Table of band gap, maximum atomic spin moment and density for crystals that contain nickel

The band gap, maximum atomic spin moment and density shown here for 8 crystals that contain nickel come from rVV10 calculations run in the unnamed plane-wave code.

```
crystal            band gap (eV)  max. spin moment of an atom (μB)  density (g/cm³)
VNiP2S6 (C2)                 0.0                              2.09            3.126
FeNi2Br5Cl (P3m1)            0.0                              3.47            4.771
NiO (rock salt)              0.0                              1.49            6.485
VNi3Te8 (C2/m)               0.0                              1.61            6.890
NiI2 (C2/m)                  0.2                              1.25            5.837
NiCuH4O4 (P-1)               0.3                              1.61            3.889
NiPS3 (C2/m)                 0.6                              1.18            3.264
NiBr2 (R-3m)                 0.6                              1.41            5.056
```

Among these, FeNi2Br5Cl has the largest maximum atomic spin moment (3.47 μB) and NiPS3 has the smallest maximum atomic spin moment (1.18 μB). On the whole, a larger band gap goes along with a smaller maximum atomic spin moment in this table. NiCuH4O4 and NiO go against the trend. With 0.3 eV against 0.0 eV, NiCuH4O4 has the larger band gap, yet its maximum atomic spin moment of 1.61 μB is larger than the 1.49 μB of NiO.